Calculated effective hole mass, band gap and effective electron mass of crystals of four elements

The table below collects the effective hole mass, band gap and effective electron mass of 11 crystals of four elements, all of them calculated with PBEsol+D3(BJ) in GPAW 26.7.0. The crystal structures used here had been relaxed beforehand with PBE.

| crystal | hole mass (mₑ) | band gap (eV) | electron mass (mₑ) |
|---|---|---|---|
| MgZnGa4O8 (F-43m) | 2.1 | 2.58 | 0.239 |
| CsPbCl2F (Cmmm) | 0.3 | 2.23 | 0.312 |
| MgZn2CdS4 (P3m1) | 0.5 | 1.46 | 0.164 |
| Cs2GePbI6 (P4/mmm) | 0.1 | 0.80 | 0.168 |
| AlGaIn2O6 (P-6m2) | 1.8 | 1.53 | 0.215 |
| AlGaSbAs (I2_12_12_1) | 0.1 | 0.54 | 0.041 |
| Zn5CdSe2S4 (P3m1) | 0.3 | 1.16 | 0.121 |
| AlGa2InSe6 (Cm) | 0.8 | 0.40 | 0.158 |
| Mg2Zn2TeSe3 (Cm) | 0.3 | 1.31 | 0.135 |
| Cd8TeSe3S4 (P3m1) | 0.2 | 0.39 | 0.065 |
| MgZnCd2O4 (Pm) | 0.3 | 0.42 | 0.123 |

Of the crystals listed, MgZnGa4O8 has the largest band gap, 2.58 eV, and Cd8TeSe3S4 the smallest, at 0.39 eV. The band gap broadly follows the effective electron mass, so that crystals whose effective electron mass is larger tend to have a band gap that is larger too. Compare AlGa2InSe6 and Zn5CdSe2S4. Although the effective electron mass of AlGa2InSe6 is larger (0.158 mₑ against 0.121 mₑ), its band gap (0.40 eV) is smaller than the 1.16 eV of Zn5CdSe2S4.